**Volume per atom and density across a set of crystals of space group P-3m1**

Using LDA calculations run in VASP, the volume per atom and density were determined for 9 crystals of space group P-3m1. The results are shown below. Of the quantities in the table, the mean atomic mass is the one that follows from the formula rather than from a calculation.

<table>
<tr><th>crystal</th><th>mean atomic mass (u)</th><th>volume per atom (Å³)</th><th>density (g/cm³)</th></tr>
<tr><td>CaMg2S3</td><td>30.8</td><td>18.42</td><td>2.78</td></tr>
<tr><td>GaInCu2O4</td><td>47.0</td><td>11.93</td><td>6.54</td></tr>
<tr><td>CdCu2SnO4</td><td>52.8</td><td>14.01</td><td>6.26</td></tr>
<tr><td>SiGe2</td><td>57.8</td><td>21.60</td><td>4.44</td></tr>
<tr><td>Al2TeSe</td><td>65.1</td><td>26.89</td><td>4.02</td></tr>
<tr><td>SiGe5</td><td>65.2</td><td>22.06</td><td>4.91</td></tr>
<tr><td>Ba2TiNbSe6</td><td>88.9</td><td>24.53</td><td>6.02</td></tr>
<tr><td>HfSnSe4</td><td>102.2</td><td>24.15</td><td>7.03</td></tr>
<tr><td>Bi2Te</td><td>181.9</td><td>33.19</td><td>9.10</td></tr>
</table>

On the whole, the volume per atom follows the mean atomic mass, with crystals of higher mean atomic mass mostly showing a larger volume per atom. Comparing HfSnSe4 with Al2TeSe shows a departure from the tendency: HfSnSe4 has the higher mean atomic mass (102.2 u versus 65.1 u) but the smaller volume per atom (24.15 Å³ versus 26.89 Å³). Of the crystals listed, Bi2Te has the largest volume per atom (33.19 Å³), while the smallest volume per atom belongs to GaInCu2O4 (11.93 Å³).